## Computed maximum gap near the Fermi level, distance to the site's neighbours and change in volume per atom for point defects in crystals that contain molybdenum

You'll find 6 point defects in crystals that contain molybdenum listed below together with their maximum gap near the Fermi level, distance to the site's neighbours and change in volume per atom, each calculated with HSE06 using the unnamed code.

<table>
<tr><th>crystal</th><th>crystal structure</th><th>defect</th><th>max. gap near the Fermi level (eV)</th><th>mean distance to neighbours (Å)</th><th>change in volume (%)</th></tr>
<tr><td>Mo3Te4</td><td>R-3</td><td>Cr-doped, cell of 28 atoms</td><td>0.696</td><td>2.655</td><td>-0.928</td></tr>
<tr><td>Sr3MoO6</td><td>P2_1/c</td><td>P-doped, cell of 40 atoms</td><td>1.468</td><td>1.695</td><td>2.338</td></tr>
<tr><td>MoBi6O12</td><td>R-3</td><td>8.33% S</td><td>2.717</td><td>2.695</td><td>10.291</td></tr>
<tr><td>CaMoO4</td><td>I4_1/a</td><td>S-doped, cell of 24 atoms</td><td>3.522</td><td>2.170</td><td>6.418</td></tr>
<tr><td>MgMoO4</td><td>C2/m</td><td>Se-doped, cell of 48 atoms</td><td>4.189</td><td>2.288</td><td>5.517</td></tr>
<tr><td>BaMoO4</td><td>I4_1/a</td><td>25% Sr</td><td>5.644</td><td>2.694</td><td>-3.037</td></tr>
</table>

Comparing distance to the site's neighbours with maximum gap near the Fermi level across these crystals, I find no recognisable pattern. Of all the crystals here, MoBi6O12 with 8.33% S has the largest distance to the site's neighbours (2.695 Å) and P-doped Sr3MoO6 the smallest (1.695 Å).